Computed mean nearest-neighbour distance, elastic constant C33, longitudinal speed of sound and estimated Vickers hardness of crystals that contain phosphorus

The table lists 11 crystals that contain phosphorus with their mean nearest-neighbour distance, elastic constant C33, longitudinal speed of sound and estimated Vickers hardness, calculated with MACE-MPA-0+D3(BJ) in MACE 0.3.16.

```
crystal            mean nearest-neighbour distance (Å)  C33 (GPa)  longitudinal speed of sound (km/s)  estimated Vickers hardness (GPa)
GaBP2 (P3m1)                                     2.062        294                                6.63                               7.3
Ga3BP4 (R3m)                                     2.209        190                                6.18                               6.4
In4As2PN (I-4)                                   2.350         98                                4.38                               4.0
Al5InP6 (P31m)                                   2.374        178                                7.15                               6.0
Al5As3P2 (R3m)                                   2.402        167                                6.65                               5.6
Al2GaIn4P7 (R3m)                                 2.430        150                                5.62                               5.3
Al4GaSb4P (R3m)                                  2.559        118                                4.81                               4.0
In3AsP2 (I-4m2)                                  2.579         90                                4.54                               3.9
In2AsP (R3m)                                     2.580        112                                4.34                               3.6
In4SbAsP2 (P-42m)                                2.620         75                                4.13                               3.3
In5Sb2AsP2 (R3m)                                 2.631         87                                3.82                               2.7
```

Comparing any two crystals, the one with the higher elastic constant C33 usually has the higher estimated Vickers hardness too. The tendency does not hold for In2AsP and In4As2PN. Although In2AsP has the higher elastic constant C33, 112 GPa compared with 98 GPa, its estimated Vickers hardness of 3.6 GPa is lower than the 4.0 GPa of In4As2PN. Of all entries, GaBP2 has the highest elastic constant C33 (294 GPa) and In4SbAsP2 has the lowest (75 GPa). Averaged over the 6 crystals that contain arsenic, the elastic constant C33 is 105 GPa. For the remaining crystals the mean is 186 GPa.